### Results on minimum direct gap and lattice parameter a for crystals of space group Fm-3m that contain sulfur

So far, 6 crystals of space group Fm-3m that contain sulfur have been calculated with r2SCAN in VASP, and their minimum direct gap and lattice parameter a are listed in the table.

| crystal | minimum direct gap (eV) | a (Å) |
|---|---|---|
| Ba2ScNbS6 | 0.34 | 9.8915 |
| Ba2ZrTiS6 | 0.29 | 9.8441 |
| Ba3WS6 | 0.37 | 10.5130 |
| Ba2SrSO6 | 4.20 | 8.1880 |
| Ba2MgSO6 | 2.05 | 7.8110 |
| ScTaPb2S6 | 0.42 | 9.7685 |

At 10.5130 Å, the lattice parameter a of Ba3WS6 is the largest in the set, while Ba2MgSO6 comes lowest with 7.8110 Å. Looking across the table, lattice parameter a tends to fall as minimum direct gap rises, although the trend is not strict. The trend does not hold for Ba3WS6 and Ba2ZrTiS6. Although Ba3WS6 has the larger minimum direct gap (0.37 eV against 0.29 eV), its lattice parameter a is larger: 10.5130 Å against 9.8441 Å.